Crystals that contain oxygen: mean nearest-neighbour distances

Calculations with PET-OMat-S, run in UPET, supply the mean nearest-neighbour distances of the 14 crystals that contain oxygen in the table. The mean atomic mass in the table follows from the formula and not from the calculations.

| crystal | structure | mean atomic mass (u) | mean nearest-neighbour distance (Å) |
|---|---|---|---|
| KScZr2O6 | Amm2 | 36.25 | 2.10 |
| NbGaPb2O6 | P4/mmm | 67.30 | 2.14 |
| Li2NbSbO6 | R3 | 32.45 | 1.99 |
| LaRu2BiO6 | R32 | 64.60 | 2.12 |
| Ag3BO3 | R32 | 54.63 | 1.73 |
| InAgO2 | P6_3/mmc | 63.67 | 2.13 |
| Cs6CuAgO2 | P-6m2 | 100.09 | 3.11 |
| PbSeO3 | P2_1/m | 66.83 | 1.89 |
| MnO2 | Fd-3m | 28.98 | 1.94 |
| GaCu4AsO8 | I-4m2 | 37.63 | 1.85 |
| WSO2 | P4/mmm | 61.97 | 2.04 |
| BaMn2PbO6 | P-6m2 | 55.04 | 2.11 |
| CaCO3 | Pnma | 20.02 | 1.52 |
| AgBiO2 | C2/m | 87.21 | 2.10 |

As a rule, the crystals with the higher mean atomic mass also show the larger mean nearest-neighbour distance. Compare PbSeO3 with KScZr2O6: the mean atomic mass of PbSeO3, 66.83 u, exceeds that of KScZr2O6, 36.25 u, yet the mean nearest-neighbour distance of PbSeO3, 1.89 Å, is smaller than the 2.10 Å of KScZr2O6. Of all entries, Cs6CuAgO2 shows the largest mean nearest-neighbour distance (3.11 Å), while CaCO3 shows the smallest (1.52 Å).